Calculated values of density, formation energy and volume per atom for a set of crystals that contain aluminium

For this table we calculated the density, formation energy and volume per atom of 16 crystals that contain aluminium, using MACE-MPA-0 as implemented in MACE. Mean atomic masses are taken from the formulas and are not part of the calculated output.

\begin{tabular}{lrrrr}
\hline
crystal & density (g/cm³) & formation energy (eV/atom) & mean atomic mass (u) & volume per atom (Å³) \\
\hline
AlGaIn2As4 (Pmm2) & 4.89 & -0.3105 & 78 & 26.56 \\
AlGaIn2As3N (R3m) & 5.13 & -0.1014 & 71 & 22.88 \\
AlCuSe2 (R3m) & 4.61 & -0.5562 & 62 & 22.38 \\
AlCoMo (P31m) & 7.47 & -0.0280 & 61 & 13.47 \\
ScZrAl (P3m1) & 4.36 & -0.3340 & 54 & 20.71 \\
La2Al8Ru (P4/mmm) & 4.41 & -0.4000 & 54 & 20.36 \\
AlIn3N4 (P-43m) & 6.12 & -0.2986 & 53 & 14.50 \\
Al4SbAs2P (Pm) & 3.56 & -0.4123 & 51 & 23.93 \\
Li2LaAl (Heusler) & 3.55 & -0.1845 & 45 & 21.03 \\
AlGa4In3O12 (P-3m1) & 6.07 & -1.9939 & 42 & 11.51 \\
MnAl2Ni (P4/mmm) & 5.50 & -0.4799 & 42 & 12.65 \\
Ti2Al6Co2NiCu (Pmm2) & 5.05 & -0.3982 & 41 & 13.63 \\
YAl2InN4 (Pmmm) & 5.62 & -0.6744 & 39 & 11.59 \\
Ga3AlN4 (C2/m) & 6.45 & -0.3186 & 37 & 9.40 \\
AlGaPN (Pmn2\_1) & 3.77 & -0.4889 & 35 & 15.59 \\
Al6O (R-3m) & 1.95 & -0.4542 & 25 & 21.66 \\
\hline
\end{tabular}

Crystals with a larger volume per atom tend to have a lower density, though not in every case. An example that goes the other way: the volume per atom of AlGaIn2As3N (22.88 Å³) is larger than that of AlGaPN (15.59 Å³), and still AlGaIn2As3N has a higher density, 5.13 g/cm³ compared with 3.77 g/cm³. For AlGaIn2As3N, the mean atomic mass is 71 u, compared with 35 u for AlGaPN. This heavier average more than makes up for the larger volume per atom, so AlGaIn2As3N ends up the denser crystal.